The table lists Poisson's ratio, elastic constant C12 and minimum optical phonon frequency for 7 crystals that contain barium, all calculated with LDA in Quantum ESPRESSO 7.5.

```json
[
  {"crystal": "BaO2", "structure": "I4/mmm", "Poisson's ratio": 0.292, "C12 (GPa)": 85.8, "min. optical phonon at Γ (cm⁻¹)": 183.4},
  {"crystal": "Ba2AsCl", "structure": "R-3m", "Poisson's ratio": 0.264, "C12 (GPa)": 21.4, "min. optical phonon at Γ (cm⁻¹)": 77.7},
  {"crystal": "BaZrO3", "structure": "cubic perovskite", "Poisson's ratio": 0.253, "C12 (GPa)": 88.2, "min. optical phonon at Γ (cm⁻¹)": 101.0},
  {"crystal": "Ba2TiNbO6", "structure": "Fm-3m", "Poisson's ratio": 0.256, "C12 (GPa)": 113.6, "min. optical phonon at Γ (cm⁻¹)": 129.8},
  {"crystal": "BaMgGe", "structure": "half-Heusler", "Poisson's ratio": 0.365, "C12 (GPa)": 17.0, "min. optical phonon at Γ (cm⁻¹)": 151.1},
  {"crystal": "BaHF", "structure": "half-Heusler", "Poisson's ratio": 0.292, "C12 (GPa)": 37.5, "min. optical phonon at Γ (cm⁻¹)": 196.8},
  {"crystal": "BaSrTi2O6", "structure": "Fm-3m", "Poisson's ratio": 0.239, "C12 (GPa)": 115.5, "min. optical phonon at Γ (cm⁻¹)": -84.7}
]
```

As a rule, a higher Poisson's ratio goes with a higher minimum optical phonon frequency in this table. Compare BaMgGe with BaHF: BaMgGe has the higher Poisson's ratio, 0.365 against 0.292, and still its minimum optical phonon frequency (151.1 cm⁻¹) is lower than that of BaHF (196.8 cm⁻¹).

Imaginary phonon frequencies are written in the table as negative numbers. If any are present, the structure is not stable in the form shown.